Calculated values of the density and volume per atom are reported for 9 crystals of space group P6_3mc. All calculations were performed with VASP at the SCAN level.

\begin{tabular}{lrr}
\hline
crystal & density (g/cm³) & volume per atom (Å³) \\
\hline
SiC & 3.23 & 10.30 \\
TiSiC2 & 3.56 & 11.67 \\
MoSiC2 & 5.31 & 11.57 \\
Si2GeC3 & 4.19 & 10.89 \\
HfSi2C3 & 6.24 & 12.02 \\
NbSiC2 & 4.85 & 12.40 \\
HfC & 10.31 & 15.34 \\
ZrSiC2 & 4.48 & 13.27 \\
HfSiC2 & 7.40 & 12.93 \\
\hline
\end{tabular}

Among the crystals listed, HfC exhibits the largest volume per atom, at 15.34 Å³, while SiC exhibits the smallest, at 10.30 Å³. A broad positive correlation between volume per atom and density is observed, with a larger volume per atom mostly going together with a higher density.

An exception is provided by ZrSiC2 and HfSi2C3: ZrSiC2 has the larger volume per atom (13.27 Å³ against 12.02 Å³), yet its density is lower (4.48 g/cm³ against 6.24 g/cm³). The mean atomic mass, in u, is divided by the volume per atom, in Å³, to give the density, which is converted to g/cm³ by multiplication by 1.6605. Averaged over the 3 crystals that contain hafnium, the volume per atom amounts to 13.43 Å³. The average over the rest of the table is 11.68 Å³. For the series TiSiC2 11.67 Å³, ZrSiC2 13.27 Å³, HfSiC2 12.93 Å³, obtained by moving one element down its group, the steps in volume per atom do not all have the same sign.